**Calculated density of states near the Fermi level, change in volume per atom and distance to the site's neighbours for a set of point defects in crystals that contain phosphorus**

The table lists the density of states near the Fermi level, change in volume per atom and distance to the site's neighbours of 14 point defects in crystals that contain phosphorus, calculated at the PBEsol level with VASP 6.6.1.

| crystal | crystal structure | defect | DOS within 0.4 eV of the Fermi level (states/eV per atom) | change in volume (%) | mean distance to neighbours (Å) |
|---|---|---|---|---|---|
| Ga4PN3 | P3m1 | Zn-doped, cell of 32 atoms | 0.06 | -0.5 | 2.04 |
| Ga2PN | P3m1 | 11.1% C | 0.10 | -0.4 | 2.02 |
| In3AsPN | P3m1 | C-doped, cell of 24 atoms | 0.14 | -4.0 | 2.17 |
| SiP2 | Pa-3 | B-doped, cell of 24 atoms | 0.21 | -1.8 | 2.08 |
| GaInSbP | P3m1 | Pb-doped, cell of 36 atoms | 0.22 | 1.1 | 2.77 |
| Ga3Sb2P | P3m1 | 16.7% Ge | 0.24 | 1.6 | 2.56 |
| SrCuP | P6_3/mmc | Mn-doped, cell of 24 atoms | 0.26 | 0.9 | 2.36 |
| Ca2Sc2P2C | P-6m2 | 25% Ge | 0.29 | 1.6 | 2.99 |
| TaNb3As2P2 | C2 | 25% Se | 0.30 | 1.3 | 2.59 |
| AgAsPI | Pmm2 | Si-doped, cell of 32 atoms | 0.34 | -0.4 | 2.31 |
| CdGeAsP | R3m | Se-doped, cell of 28 atoms | 0.35 | 0.5 | 2.57 |
| BaPd2P2 | Fmmm | Se-doped, cell of 30 atoms | 0.37 | 0.9 | 2.54 |
| Hf2Nb2PC2N | I4/mmm | F-doped, cell of 32 atoms | 0.42 | 1.5 | 2.50 |
| LaRu2P2 | I4/mmm | Se-doped, cell of 25 atoms | 0.52 | 1.4 | 2.44 |

The largest distance to the site's neighbours in the table, 2.99 Å, belongs to Ca2Sc2P2C with 25% Ge, and the smallest, 2.02 Å, to Ga2PN with 11.1% C. Crystals with a larger change in volume per atom tend to have a larger distance to the site's neighbours.

A counterexample is given by Se-doped LaRu2P2 and Se-doped CdGeAsP. With a change in volume per atom of 1.4 %, Se-doped LaRu2P2 exceeds Se-doped CdGeAsP (0.5 %) in this respect, but its distance to the site's neighbours, 2.44 Å, is smaller than the 2.57 Å found for Se-doped CdGeAsP. Separating the 4 crystals that contain nitrogen from the rest gives mean distance to the site's neighbours values of 2.18 Å and 2.52 Å, respectively.